Volume per atom, maximum atomic spin moment and formation energy for crystals that contain phosphorus

This table holds volume per atom, maximum atomic spin moment and formation energy of 16 crystals that contain phosphorus. None of it is measured. I calculated everything with PBE+U in VASP. The mean atomic mass is not a calculated result. It follows from the formula.

```
crystal              volume per atom (Å³)  max. spin moment of an atom (μB)  mean atomic mass (u)  formation energy (eV/atom)
Fe5PO8 (C2)                          10.8                              3.86                 31.30                       -1.72
Eu3GaP3 (Cmce)                       26.1                              6.73                 88.36                       -1.01
Ni3PF12 (Im-3m)                      13.9                              1.72                 27.19                       -2.38
Ca2FeP2O8 (C2/m)                     13.6                              3.75                 25.07                       -2.97
Gd2Pd7P4 (Pmn2_1)                    16.9                              6.90                 91.03                       -0.85
Gd6Co6AsP16 (I-43m)                  17.3                              6.89                 64.40                       -0.79
Fe2HgP2O8 (Fddd)                     12.9                              3.76                 38.63                       -2.07
Eu2Pd7P4 (Pmn2_1)                    17.4                              6.71                 90.21                       -0.78
MnAs2PO9 (C2/c)                      13.9                              3.84                 29.21                       -1.93
NiP3O9 (R3)                          16.2                              2.27                 22.74                       -2.29
Rb2CoP2O7 (Cc)                       18.5                              2.72                 33.65                       -2.50
RbV3P5O19 (P1)                       14.5                              1.03                 24.90                       -2.66
VPO4 (Cmcm)                          11.3                              1.91                 24.32                       -2.71
Ca2GdIn2P4 (Pnnm)                    24.1                              6.94                 65.66                       -0.81
Mn2SbPO6 (Cmcm)                      13.8                              4.62                 35.86                       -2.31
MnZnPO5 (C2/c)                       11.8                              3.89                 28.91                       -2.29
```

- The maximum atomic spin moment and the formation energy tend to rise together in this table.
- Compare Ca2FeP2O8 and Ni3PF12. The maximum atomic spin moment of Ca2FeP2O8 is larger (3.75 μB against 1.72 μB), but its formation energy, -2.97 eV/atom, is lower than that of Ni3PF12, -2.38 eV/atom.
- The tendency fails likewise for Gd2Pd7P4 and Eu2Pd7P4. Of the two, Gd2Pd7P4 has the larger maximum atomic spin moment (6.90 μB versus 6.71 μB), but its formation energy is lower, at -0.85 eV/atom versus -0.78 eV/atom.
- Crystals that contain gadolinium (3 of them) show a mean formation energy of -0.82 eV/atom. The others show -2.12 eV/atom.
- The formation energy is highest for Eu2Pd7P4, with -0.78 eV/atom, and lowest for Ca2FeP2O8, with -2.97 eV/atom.